Here are 9 point defects in crystals that contain silver. The columns show distance to the site's neighbours and change in volume per atom. These are calculated values. The method is CHGNet 0.3.0, and the program is the chgnet package.

| crystal | crystal structure | defect | mean distance to neighbours (Å) | change in volume (%) |
|---|---|---|---|---|
| Na4AgCl5 | Immm | Se-doped, cell of 30 atoms | 2.832 | 2.0 |
| ZnAg2SnS4 | Pmn2_1 | Br-doped, cell of 32 atoms | 2.929 | 2.2 |
| AgGaS2 | I-42d | Pb-doped, cell of 64 atoms | 2.790 | 1.5 |
| Ni4CuAgSn2 | R-3m | 25% Mn | 2.877 | 3.9 |
| AgInTe2 | I-42d | Sb-doped, cell of 32 atoms | 2.774 | −0.5 |
| ZnAg2SiTe4 | I-4 | Ga-doped, cell of 40 atoms | 2.664 | 0.3 |
| Ag2Te | P2_1/c | 6.25% Pb | 3.299 | 7.7 |
| NiAg2O2 | R-3m | 7.14% N | 2.002 | 0.0 |
| Li2MgCdAg4 | R-3m | In-doped, cell of 32 atoms | 2.891 | 0.3 |

Among these crystals, Ag2Te with 6.25% Pb has the largest distance to the site's neighbours. NiAg2O2 with 7.14% N has the smallest one. A larger change in volume per atom mostly goes with a larger distance to the site's neighbours. The link is not strict. An exception is Se-doped Na4AgCl5 compared with In-doped Li2MgCdAg4. Its change in volume per atom is larger: 2.0 % versus 0.3 %. Its distance to the site's neighbours is smaller: 2.832 Å versus 2.891 Å.